For 11 crystals of four elements, we calculated the Debye temperature and volume per atom with CHGNet 0.3.0+D3(BJ) in the chgnet package, and the results are collected below.

<table>
<tr><th>crystal</th><th>structure</th><th>elastic Debye temperature (K)</th><th>volume per atom (Å³)</th></tr>
<tr><td>ZnCdSeS</td><td>P3m1</td><td>196</td><td>23.89</td></tr>
<tr><td>MgZnSeS</td><td>P3m1</td><td>199</td><td>22.56</td></tr>
<tr><td>KMnTlF4</td><td>I4mm</td><td>209</td><td>17.21</td></tr>
<tr><td>CsKMnF4</td><td>I4mm</td><td>239</td><td>18.45</td></tr>
<tr><td>RbKMnF4</td><td>I4mm</td><td>275</td><td>17.44</td></tr>
<tr><td>LiV4BiO12</td><td>P-1</td><td>347</td><td>11.86</td></tr>
<tr><td>Lu2NbVO8</td><td>C2</td><td>351</td><td>11.67</td></tr>
<tr><td>ZrHfW2O10</td><td>P1</td><td>367</td><td>12.60</td></tr>
<tr><td>Li2TaAsO6</td><td>R3</td><td>376</td><td>10.28</td></tr>
<tr><td>Sc3In3WO12</td><td>R3</td><td>418</td><td>12.01</td></tr>
<tr><td>ZrHfMo2O8</td><td>P2/m</td><td>496</td><td>10.72</td></tr>
</table>

Of all the entries, ZrHfMo2O8 comes out with the highest Debye temperature (496 K) and ZnCdSeS with the lowest Debye temperature (196 K). There is a general tendency here: where the volume per atom is larger, the Debye temperature is usually lower. One exception is ZrHfW2O10 against LiV4BiO12: ZrHfW2O10 has the larger volume per atom (12.60 Å³ against 11.86 Å³), yet its Debye temperature is higher, at 367 K compared with 347 K.